**Density of states near the Fermi level and work function of selected films with (10-10) faces**

For 10 films with (10-10) faces we give the density of states near the Fermi level and work function. All values were computed with optB88-vdW using CP2K 2026.2. The geometries used here come from relaxations with PBEsol.

| crystal | crystal structure | film | DOS within 0.2 eV of the Fermi level (states/eV per atom) | work function (eV) |
|---|---|---|---|---|
| Zr3CN2(10-10) | P-3m1 | 8.5 Å | 0.31 | 3.855 |
| ZrTaN2(10-10) | P-3m1 | 10.4 Å | 0.47 | 4.298 |
| Zr2HfN3(10-10) | P-3m1 | 11.1 Å | 0.37 | 4.030 |
| Zr2NbN3(10-10) | P-3m1 | 5.5 Å | 0.68 | 4.003 |
| In(10-10) | P6_3/mmc | 8.6 Å | 0.49 | 4.059 |
| ZrTa2C3(10-10) | P-3m1 | 8.3 Å | 0.35 | 4.820 |
| TiSe(10-10) | NiAs type | 11.6 Å | 0.95 | 4.144 |
| HfRe2(10-10) | P6_3/mmc | 9.0 Å | 0.97 | 4.274 |
| LiC6(10-10) | P6/mmm | 7.5 Å | 0.30 | 5.881 |
| ZrHf2C3(10-10) | P-3m1 | 11.3 Å | 0.48 | 4.141 |

The density of states near the Fermi level and the work function appear unrelated for these crystals. Averaged over the 4 crystals that contain carbon, the work function is 4.674 eV, against 4.135 eV for the rest. Of all the entries, LiC6(10-10) has the largest work function, at 5.881 eV. The smallest is that of Zr3CN2(10-10), at 3.855 eV.